Calculations with TPSS in VASP provided the band gap and electron affinity of the 11 films that contain tin listed here. The crystal structures were relaxed beforehand with PBEsol.

| crystal | crystal structure | film | band gap (eV) | electron affinity (eV) |
|---|---|---|---|---|
| Mg2SiSnN4(100) | I-4 | 11.8 Å | 0.2 | 5.0 |
| Ge4SnTe4Se(11-20) | R3m | 4.2 Å | 0.6 | 3.9 |
| SiSn(0001) | P6_3/mmc | 6.9 Å, H-capped | 0.8 | 3.9 |
| GeSnTeSe(110) | P4mm | 5.9 Å | 0.9 | 3.3 |
| GeSnO4(100) | Cmmm | 12.9 Å | 0.9 | 7.1 |
| SnPbSeS(11-20) | R3m | 8.4 Å | 1.0 | 3.4 |
| SnSiO4(100) | Pmn2_1 | 5.9 Å | 1.6 | 6.0 |
| BaSn2PbS4(010) | – | 12 Å, Pb at the surface | 1.9 | 3.0 |
| BaSnS2(010) | – | 12 Å, Ba at the surface | 1.9 | 1.8 |
| BaSnPbO4(001) | – | 13 Å, Pb at the surface | 2.4 | 2.7 |
| Ba2SnO4(001) | – | 13 Å, Ba at the surface | 2.6 | 1.1 |

Among these crystals, the band gap is largest for Ba2SnO4(001), at 2.6 eV, and smallest for Mg2SiSnN4(100), at 0.2 eV. The electron affinity and the band gap tend to run in opposite directions: a larger electron affinity usually comes with a smaller band gap. The tendency fails for GeSnO4(100) and Ge4SnTe4Se(11-20). Although GeSnO4(100) has the larger electron affinity, 7.1 eV against 3.9 eV, its band gap of 0.9 eV is larger than the 0.6 eV of Ge4SnTe4Se(11-20). SiSn(0001) and SnSiO4(100) form another exception. Although SnSiO4(100) has the larger electron affinity of the two, at 6.0 eV compared with 3.9 eV, its band gap of 1.6 eV is larger than the 0.8 eV of SiSn(0001). The 4 crystals that contain barium have a mean band gap of 2.2 eV. For the others, the mean is 0.9 eV.